This table holds calculated band gaps for 9 crystals that contain mercury. The method is G0W0@PBEsol, the program VASP 6.6.1. Before these calculations, all structures had been relaxed with r2SCAN. The mean atomic mass needs no calculation beyond the formula.

| crystal | band gap (eV) | mean atomic mass (u) |
|---|---|---|
| MgHgSe2 (P6_3mc) | 0.73 | 95.7 |
| MgHgTe2 (R3m) | 0.75 | 120.0 |
| Cd3HgSe2S2 (P3m1) | 0.75 | 95.0 |
| HgPt3O6 (Cmmm) | 0.85 | 88.2 |
| HgTe (P3_121) | 1.08 | 164.1 |
| HgTe (P3_221) | 1.09 | 164.1 |
| Mg2HgPbSe4 (P3m1) | 1.32 | 96.5 |
| MgHgS2 (R3m) | 1.46 | 72.3 |
| HgSe (P3_121) | 1.62 | 139.8 |

No clear link between mean atomic mass and band gap appears in these data.